## Calculated density of states near the Fermi level and Fermi velocity of crystals that contain platinum

This table collects calculated density of states near the Fermi level and Fermi velocity for 10 crystals that contain platinum. The calculations were carried out in GPAW with SCAN. Before these calculations, the structures were relaxed using a different method, r2SCAN. The mean atomic mass in the table is not a calculated result, as it follows directly from the chemical formula.

```
crystal     structure  DOS within 0.2 eV of the Fermi level (states/eV per atom)  mean atomic mass (u)  mean Fermi velocity (×10⁵ m/s)
LiPtSi   half-Heusler                                                       0.42                 76.70                           8.617
Al2Pt          P4/mmm                                                       0.39                 83.01                           8.501
ZnPtSi   half-Heusler                                                       0.37                 96.18                          10.511
CdPtSi   half-Heusler                                                       0.40                111.86                          10.025
CuPtMo2          P4mm                                                       0.63                112.63                           3.169
HgPtSi   half-Heusler                                                       0.48                141.25                           8.627
PtSiPb   half-Heusler                                                       0.37                143.46                           8.435
PtRu          WC type                                                       1.32                148.07                           3.712
PtTe        NiAs type                                                       0.53                161.34                           7.098
PtW              Pmma                                                       0.50                189.46                           4.769
```

On the whole, crystals with a higher Fermi velocity have a lower density of states near the Fermi level, although the pattern is not perfect. HgPtSi and PtSiPb are a case where the tendency fails, since HgPtSi has the higher Fermi velocity (8.627 ×10⁵ m/s compared with 8.435 ×10⁵ m/s) but a density of states near the Fermi level that is higher (0.48 states/eV per atom compared with 0.37 states/eV per atom). Along ZnPtSi 0.37 states/eV per atom, CdPtSi 0.40 states/eV per atom, HgPtSi 0.48 states/eV per atom the density of states near the Fermi level grows with each step down the group.